The table below lists the band gap and effective electron mass of 6 sheets that contain sulfur, all calculated with LDA in VASP. Before these calculations, the structures had been relaxed with PBE+D3(BJ), which is another method.

| crystal | form | band gap (eV) | electron mass (mₑ) |
|---|---|---|---|
| As4Se3S3 | 2 layers | 0.8 | 0.16 |
| GaInSeS | single layer | 1.2 | 0.19 |
| GaS | single layer | 2.4 | 0.21 |
| Zr2PtSnS8 | single layer | 0.8 | 0.40 |
| ZrSnSe3S | 2 layers | 0.5 | 0.59 |
| W3Se2S4 | 2 layers | 1.2 | 0.64 |

There's no clear trend linking the band gap to the effective electron mass among these crystals.